The table below holds the shear modulus, elastic constant C33, bulk modulus and mean nearest-neighbour distance of 20 crystals that contain germanium. All values were calculated with PBEsol in the unnamed plane-wave code.

```
crystal,shear modulus (GPa),C33 (GPa),bulk modulus (GPa),mean nearest-neighbour distance (Å)
ZrHfSiGeO8 (I-4),98.20,337.4,236.60,1.7876
MgGeN2 (P3m1),71.11,275.7,137.52,1.8762
Si4GeC5 (I-4m2),178.44,372.5,214.56,1.8970
Ge3C (P-3m1),47.69,229.3,80.45,2.0991
Mn2CoIrGe2 (P-6m2),48.67,270.1,174.87,2.4258
NiPd2RuGe2 (P-4m2),43.01,302.5,186.94,2.4267
SiGe11 (P3m1),47.43,159.4,69.38,2.4386
Al2GeSe (I-42d),30.83,91.6,60.21,2.4585
Pt6SiGe2 (P-6),39.89,226.1,213.57,2.4617
MnZnGe (P4/nmm),53.16,251.0,120.84,2.4912
WSiGe (P4/nmm),170.21,441.1,208.34,2.5962
CaMgSi2Ge2 (R3m),36.50,91.5,61.17,2.6006
CdRe3Ge2 (P6/mmm),86.26,320.8,198.11,2.6184
HfTiGe (P4/nmm),43.30,278.5,122.45,2.6312
HfNbGe2 (P4/mmm),54.43,337.9,138.50,2.6391
Cs4GeSnCl12 (R-3m),6.09,20.6,11.08,2.6575
In2GeTe (I-42d),19.09,60.1,41.84,2.6882
GeSnS2 (R-3m),41.17,103.3,65.98,2.7373
Li4MgHg2Ge (R3m),20.88,97.1,42.28,2.7492
LaCdGe (P6_3mc),39.92,66.3,67.67,2.8442
```

The elastic constant C33 of WSiGe, 441.1 GPa, is the highest in the table, and that of Cs4GeSnCl12, 20.6 GPa, is the lowest. A higher shear modulus mostly goes with a higher elastic constant C33.

An exception is MnZnGe: its shear modulus is higher than that of NiPd2RuGe2 (53.16 GPa against 43.01 GPa), yet its elastic constant C33 is lower (251.0 GPa against 302.5 GPa). Among the crystals, 3 contain hafnium. Their mean elastic constant C33 is 317.9 GPa, that of the others 198.8 GPa.